### Change in volume per atom, distance to the site's neighbours and maximum atomic spin moment for a set of point defects in crystals that contain iron

The table below lists the change in volume per atom, distance to the site's neighbours and maximum atomic spin moment of 12 point defects in crystals that contain iron, all calculated with PBEsol in VASP.

| crystal | crystal structure | defect | change in volume (%) | mean distance to neighbours (Å) | max. spin moment of an atom (μB) |
|---|---|---|---|---|---|
| LaFe4Sb12 | Im-3 | 25% Co | -0.3 | 2.5252 | 0.00 |
| FeCoB2 | P2_1/m | 25% Mn | 0.6 | 2.1258 | 1.50 |
| FeCo7 | P4/mmm | 7.14% Au | 4.1 | 2.5388 | 2.47 |
| FeCo2Ni | P4/mmm | 25% Cu | 0.0 | 2.4683 | 2.56 |
| Fe2Co3Ni3 | P-4m2 | 16.7% Li | 0.1 | 2.4733 | 2.68 |
| FeNi3 | P4/mmm | 12.5% Ga, +2.4% biaxial strain in the (001) plane | 0.1 | 2.5118 | 2.85 |
| FeCo3Ni3Pt | P-4m2 | Mn-doped, cell of 32 atoms | 0.5 | 2.5588 | 2.99 |
| MnFe2Ni9 | P4/mmm | 5.56% Li | 0.1 | 2.4687 | 3.21 |
| LaFe2BiO6 | R3 | 25% Ti | 3.8 | 1.9567 | 3.60 |
| NbFeO4 | I-4m2 | Co-doped, cell of 36 atoms | -0.5 | 2.0079 | 3.66 |
| InFe3O6 | R3 | Co-doped, cell of 40 atoms | -0.8 | 1.9248 | 3.73 |
| FeBO3 | R-3c | Mn-doped, cell of 40 atoms | -0.6 | 1.9347 | 3.82 |

The distance to the site's neighbours and the maximum atomic spin moment tend to move in opposite directions in this table, although not without exception. Not every pair follows this. The maximum atomic spin moment of Mn-doped FeCo3Ni3Pt (2.99 μB) is larger than that of FeCoB2 with 25% Mn (1.50 μB), even though Mn-doped FeCo3Ni3Pt has a larger distance to the site's neighbours, 2.5588 Å against 2.1258 Å.

The distance to the site's neighbours of LaFe4Sb12 with 25% Co is 2.5252 Å, very close to the 2.5118 Å of FeNi3 with 12.5% Ga. Their maximum atomic spin moment, on the other hand, is quite different, at 0.00 μB and 2.85 μB. The distance to the site's neighbours ranges from 1.9248 Å for Co-doped InFe3O6 up to 2.5588 Å for Mn-doped FeCo3Ni3Pt.